Project table of films that contain titanium with density of states near the Fermi level, work function and mean nearest-neighbour distance

This table holds the density of states near the Fermi level, work function and mean nearest-neighbour distance for 16 films that contain titanium. None of it is measured: the numbers were computed with PBEsol, using the unnamed code.

| crystal | crystal structure | film | DOS within 0.2 eV of the Fermi level (states/eV per atom) | work function (eV) | mean nearest-neighbour distance (Å) |
|---|---|---|---|---|---|
| HfTiNbN3(010) | Imm2 | 8.7 Å | 0.4 | 2.70 | 2.120 |
| TiSi(100) | Pnma | 9.7 Å | 0.6 | 3.01 | 2.442 |
| HfTi(010) | Cm | 7.6 Å | 1.1 | 3.28 | 2.823 |
| HfTi3Pd2(101) | – | 12 Å, Hf at the surface | 0.9 | 3.34 | 2.699 |
| Ti3Ta5Pd(100) | – | 10 Å, Ti at the surface | 1.2 | 3.37 | 2.741 |
| Ti3NbCN3(11-20) | R3m | 7.6 Å | 0.5 | 3.39 | 2.027 |
| HfTiCN(11-20) | R-3m | 6.3 Å | 0.5 | 3.43 | 2.043 |
| Hf2TiNbC4(010) | C2/m | 7.9 Å | 0.3 | 3.76 | 2.146 |
| TiCu6Sn(001) | – | 10 Å, Ti at the surface | 0.7 | 3.80 | 2.521 |
| ZrHfTi2Si4(100) | – | 10 Å, Hf at the surface | 0.6 | 3.83 | 2.551 |
| Ti2InNi2(100) | P4_2/mnm | 13.7 Å | 0.9 | 3.87 | 2.489 |
| TiSe(10-10) | NiAs type | 11.6 Å | 0.9 | 3.95 | 2.511 |
| Ti2SiGe(010) | P2_1/m | 9.1 Å | 0.5 | 4.00 | 2.484 |
| TiCoGe(10-10) | P-62m | 21.1 Å | 0.8 | 4.05 | 2.429 |
| HfTi2N3(10-10) | P-3m1 | 7.9 Å | 0.5 | 4.08 | 2.018 |
| TiB2(10-11) | P6/mmm | 10.1 Å | 0.3 | 4.60 | 1.917 |

The mean nearest-neighbour distance ranges from 1.917 Å for TiB2(10-11) up to 2.823 Å for HfTi(010). Crystals with a higher density of states near the Fermi level tend to have a larger mean nearest-neighbour distance as well, though this is a tendency and not a strict rule. Take HfTi2N3(10-10) (density of states near the Fermi level 0.5 states/eV per atom, mean nearest-neighbour distance 2.018 Å) and Hf2TiNbC4(010) (density of states near the Fermi level 0.3 states/eV per atom, mean nearest-neighbour distance 2.146 Å). The first has the higher density of states near the Fermi level, but its mean nearest-neighbour distance is smaller, which goes against the trend.